### Crystals of space group I-4m2: product of resistivity and mean free path, formation energy and mean nearest-neighbour distance

For 8 crystals of space group I-4m2, the product of resistivity and mean free path, formation energy and mean nearest-neighbour distance were calculated with PBEsol in the unnamed plane-wave code and are given below.

```
crystal	resistivity × mean free path (×10⁻¹⁶ Ω m²)	formation energy (eV/atom)	mean nearest-neighbour distance (Å)
TiMoC	14.77	-0.451	2.032
RuMoN	9.22	-0.038	2.042
TiPtRuSi2	12.28	-0.671	2.441
HfPtRuSi2	13.09	-0.832	2.456
ZrPtRuSi2	12.91	-0.917	2.471
WMoGe	10.93	0.687	2.547
TiCu2Ag	11.01	0.040	2.666
TiAgRu2	11.40	0.060	2.714
```

The largest product of resistivity and mean free path belongs to TiMoC and the smallest product of resistivity and mean free path to RuMoN. Where the formation energy is higher, the product of resistivity and mean free path is usually smaller. Compare TiMoC and ZrPtRuSi2: formation energy -0.451 eV/atom and -0.917 eV/atom, product of resistivity and mean free path 14.77 ×10⁻¹⁶ Ω m² and 12.91 ×10⁻¹⁶ Ω m². Despite the higher formation energy, TiMoC has the larger product of resistivity and mean free path.